Table: mean nearest-neighbour distance and surface energy of films with (101) faces

The following 8 films with (101) faces were calculated with CHGNet 0.3.0 in the chgnet package. The table gives their mean nearest-neighbour distance and surface energy.

| crystal | crystal structure | film | mean nearest-neighbour distance (Å) | surface energy (J/m²) |
|---|---|---|---|---|
| CuO(101) | P4_2/mmc | 10.1 Å | 1.897 | 0.5 |
| CaCo2As2(101) | I4/mmm | 11.0 Å | 2.433 | 0.8 |
| CaFe2As2(101) | I4/mmm | 11.2 Å | 2.447 | 0.7 |
| LaCo2Ge2(101) | I4/mmm | 11.4 Å | 2.464 | 0.9 |
| FeNi(101) | P4/mmm | 4.1 Å | 2.474 | 1.3 |
| BaCo2As2(101) | I4/mmm | 3.7 Å | 2.516 | 0.7 |
| NiPt(101) | P4/mmm | 17.4 Å | 2.618 | 1.2 |
| CrSb2(101) | I4/mcm | 8.6 Å | 2.704 | 0.2 |

Across the table, FeNi(101) is at the top end of the surface energy range with 1.3 J/m², and CrSb2(101) is at the bottom end with 0.2 J/m². The surface energy and the mean nearest-neighbour distance show no clear relation in this table.